In this exercise we look at 13 crystals that contain chlorine. For each one, the band gap and mean nearest-neighbour distance were calculated with AM05, using SIESTA.

```
crystal     structure  band gap (eV)  mean nearest-neighbour distance (Å)
SrCl2        fluorite          5.487                               3.0255
SrCl2            Pnma          5.593                               2.9657
KNa2Cl3          Immm          5.000                               2.8688
NaCl        rock salt          5.089                               2.8495
Ca3PCl3         Pm-3m          1.768                               2.8217
Cs2GeSnCl6         Pm          3.230                               2.6674
LaClO          P4/nmm          4.162                               2.6246
Cs2PdCl6        Fm-3m          1.237                               2.6111
Rb2PdCl4       P4/mmm          1.701                               2.6004
TlAsCl4          Cmmm          1.024                               2.5992
Cu2BrCl          Amm2          0.290                               2.5586
Ag3TeS3Cl         R3m          1.099                               2.4888
ScCl3       ReO3 type          2.494                               2.4719
```

The mean nearest-neighbour distance ranges from 2.4719 Å for ScCl3 up to 3.0255 Å for SrCl2 (fluorite). There is a clear tendency here: where the mean nearest-neighbour distance is larger, the band gap is usually larger too.

A departure from this is found for Cs2PdCl6 and ScCl3. Although the mean nearest-neighbour distance of Cs2PdCl6 is larger (2.6111 Å versus 2.4719 Å), its band gap is smaller (1.237 eV versus 2.494 eV). Ca3PCl3 and LaClO also go against the tendency. The mean nearest-neighbour distance of Ca3PCl3 is larger (2.8217 Å versus 2.6246 Å), and still the band gap of Ca3PCl3, at 1.768 eV, is smaller than that of LaClO, at 4.162 eV. LaClO and Cs2PdCl6 are close in mean nearest-neighbour distance (2.6246 Å and 2.6111 Å) and still differ clearly in band gap (4.162 eV and 1.237 eV).